## The volume per atom, maximum atomic spin moment and density of crystals that contain vanadium from calculation

The table lists the volume per atom, maximum atomic spin moment and density of 14 crystals that contain vanadium, calculated with PBEsol in VASP 6.6.1. The column for mean atomic mass followed from the composition alone and did not depend on the calculations.

```
crystal    structure  volume per atom (Å³)  mean atomic mass (u)  max. spin moment of an atom (μB)  density (g/cm³)
TaVCo6          Cmme                11.194                 73.19                             1.004             10.9
TiVCo4Sn2     P4/mmm                13.294                 71.50                             1.004              8.9
HfVO4           P2_1                 9.821                 48.90                             0.990              8.3
VFe2       CdI2 type                11.031                 54.21                             0.949              8.2
Ta2NbVO8          Pm                11.330                 52.81                             1.829              7.7
HfTiV2O8        Cmm2                10.504                 38.02                             1.000              6.0
V5Si3       P6_3/mcm                12.873                 42.37                             0.099              5.5
BaCaVO4         I4mm                13.172                 41.76                             0.743              5.3
VO2             Pbcn                 9.529                 27.65                             1.065              4.8
VOF           P2_1/c                 9.974                 28.65                             1.907              4.8
La3VO6         P-62m                19.673                 56.37                             1.614              4.8
VSiO4         I4_1md                 8.749                 23.84                             0.996              4.5
SrV2P4O14        P-1                12.212                 25.59                             1.872              3.5
HfV2O6            C2                20.182                 41.82                             0.925              3.4
```

The extremes of the maximum atomic spin moment were 1.907 μB for VOF and 0.099 μB for V5Si3. Within this set of crystals, the volume per atom showed no clear dependence on the maximum atomic spin moment.